**Calculated volume per atom and density of states near the Fermi level for crystals of space group P-3m1**

This page collects calculated values of volume per atom and density of states near the Fermi level for 12 crystals of space group P-3m1. All calculations were carried out in VASP 6.6.1 with r2SCAN.

```
crystal    volume per atom (Å³)  DOS within 0.2 eV of the Fermi level (states/eV per atom)
TaCrAlC                   12.68                                                      0.389
SrAl2GaSi                 23.20                                                      0.292
Rh3Mo2                    14.65                                                      1.277
TaMoN2                    10.41                                                      0.400
TiTaAlC                   14.09                                                      0.265
Ga2PbH2                   15.75                                                      0.145
HfMoC2                    11.86                                                      0.285
WMo3N4                    10.06                                                      0.341
TiTa2C3                   10.84                                                      0.294
Bi2SbTe2S                 29.63                                                      0.575
Pt3Mo2                    15.59                                                      1.156
SrGa2H2                   15.69                                                      0.036
```

The largest volume per atom in the table belongs to Bi2SbTe2S (29.63 Å³), and the smallest to WMo3N4 (10.06 Å³). The density of states near the Fermi level and the volume per atom appear to be unrelated for the crystals considered here.